## Density of states near the Fermi level and change in volume per atom for strontium-doped crystals

Here we look at 9 strontium-doped crystals. Their density of states near the Fermi level and change in volume per atom were calculated with PBEsol, using VASP 6.6.1, and are collected in the table.

| crystal | crystal structure | defect | DOS within 0.4 eV of the Fermi level (states/eV per atom) | change in volume (%) |
|---|---|---|---|---|
| CaCuO2 | P4/mmm | Sr-doped, cell of 32 atoms | 0.18 | 1.632 |
| CsRbSb2O6 | Fm-3m | Sr-doped, cell of 40 atoms | 0.05 | 0.082 |
| BaFe2AsP | I4mm | Sr-doped, cell of 25 atoms | 0.70 | -1.258 |
| Ba2ZrTaO6 | P4/mmm | Sr-doped, cell of 30 atoms | 0.19 | -0.599 |
| CaN2 | I4/mmm | Sr-doped, cell of 24 atoms | 0.45 | 2.523 |
| CaNi2 | cubic Laves | Sr-doped, cell of 24 atoms | 0.79 | 1.015 |
| YNi5 | P6/mmm | Sr-doped, cell of 36 atoms | 1.25 | 1.020 |
| LaB6 | Pm-3m | Sr-doped, cell of 28 atoms | 0.12 | 0.616 |
| EuB6 | Pm-3m | Sr-doped, cell of 28 atoms | 0.80 | 0.866 |

Comparing the change in volume per atom and the density of states near the Fermi level column, we find no clear trend between them. Averaged over the 3 crystals that contain calcium, the change in volume per atom is 1.723 %, against 0.121 % for the remaining crystals. Looking down the change in volume per atom column, the largest value belongs to Sr-doped CaN2 (2.523 %) and the smallest to Sr-doped BaFe2AsP (-1.258 %).